This table contains calculated values of volume per atom and band gap for 7 crystals that contain yttrium. The calculations used OFR2 and were carried out in VASP.

| crystal | structure | volume per atom (Å³) | band gap (eV) |
|---|---|---|---|
| Y2TaNbO8 | P2 | 12.1 | 3.6 |
| LuYAl2O6 | P4/mmm | 9.8 | 3.0 |
| YVO4 | I4_1/a | 11.6 | 2.8 |
| YScV2O8 | I-4 | 11.0 | 2.5 |
| Y2C3N6 | C2/m | 12.5 | 2.4 |
| YPb3 | Cu3Au type | 27.8 | 0.0 |
| SrYPb6 | Fm-3m | 28.9 | 0.0 |

The largest value of volume per atom is found for SrYPb6, the smallest for LuYAl2O6. The two values are 28.9 Å³ and 9.8 Å³. Crystals with a larger band gap mostly have a smaller volume per atom.

Y2TaNbO8 and YScV2O8 deviate from this tendency. Y2TaNbO8 has the larger band gap of the two (3.6 eV against 2.5 eV), yet its volume per atom is larger than that of YScV2O8 (12.1 Å³ against 11.0 Å³). Mean volume per atom: 11.1 Å³ for the 4 crystals that contain oxygen, 23.1 Å³ for the remaining crystals.